### Minimum optical phonon frequency, mean nearest-neighbour distance and maximum zone-centre phonon frequency without LO shift, computed for crystals of space group R3m

This table covers 9 crystals of space group R3m. Their minimum optical phonon frequency, mean nearest-neighbour distance and maximum zone-centre phonon frequency without LO shift were calculated with PET-OMat-S using UPET.

| crystal | min. optical phonon at Γ (cm⁻¹) | mean nearest-neighbour distance (Å) | max. phonon at Γ, no LO shift (cm⁻¹) |
|---|---|---|---|
| MnFe2Co | 120.77 | 2.44 | 265 |
| Co2NiPd2 | 66.41 | 2.53 | 271 |
| TiTaNb2Ru8 | -75.81 | 2.69 | 298 |
| AlIn2As2P5 | 41.02 | 2.44 | 398 |
| Si7Ge | 78.87 | 2.37 | 497 |
| AlGa2BSb4 | 38.87 | 2.54 | 521 |
| HfTi4V2N7 | 79.23 | 2.12 | 583 |
| Si7C | 91.93 | 2.19 | 730 |
| MgSiN2 | 203.71 | 1.80 | 1019 |

A higher maximum zone-centre phonon frequency without LO shift goes, on the whole, with a smaller mean nearest-neighbour distance. Compared with MnFe2Co, AlGa2BSb4 has a higher maximum zone-centre phonon frequency without LO shift, 521 cm⁻¹ against 265 cm⁻¹. Even so, its mean nearest-neighbour distance of 2.54 Å is larger than that of MnFe2Co, 2.44 Å. In this set the maximum zone-centre phonon frequency without LO shift is highest for MgSiN2 (1019 cm⁻¹) and lowest for MnFe2Co (265 cm⁻¹). Averaged over the 3 crystals that contain silicon, the maximum zone-centre phonon frequency without LO shift is 749 cm⁻¹, against 389 cm⁻¹ for the rest. Where a phonon frequency in the table is negative, it should be read as imaginary. The structure in that case is not stable in this form.